## Computed densities of states near the Fermi level for crystals of space group Imm2

Using rSCAN as implemented in VASP 6.6.1, we computed the densities of states near the Fermi level of 13 crystals of space group Imm2. The table below summarizes these values. All structures had previously been relaxed with r2SCAN, a different method from the one used for the properties. The mean atomic mass listed here is fixed by the formula and is therefore not an outcome of the calculations.

| crystal | mean atomic mass (u) | DOS within 0.2 eV of the Fermi level (states/eV per atom) |
|---|---|---|
| TaSi4C5 | 35.3 | 0.180 |
| Si4SnC | 40.5 | 0.113 |
| Sr2RuS2O2 | 53.2 | 0.427 |
| KRu2BiO6 | 54.6 | 0.291 |
| TiTaNbN3 | 60.6 | 0.386 |
| TiTaN2 | 64.2 | 0.622 |
| TaVN2 | 65.0 | 0.068 |
| Cu2GeSe3 | 72.8 | 0.129 |
| TaNbN2 | 75.5 | 0.042 |
| Ta3NbN4 | 86.5 | 0.033 |
| SiGe5Sn4 | 86.6 | 0.052 |
| Al2In2Sb3As | 90.5 | 0.439 |
| Au2GeSe3 | 117.2 | 0.261 |

Within this table, the density of states near the Fermi level and the mean atomic mass show no clear relation to each other. Whether all of these crystals can be made is not something these calculations reveal, and some of them have so far existed only on paper.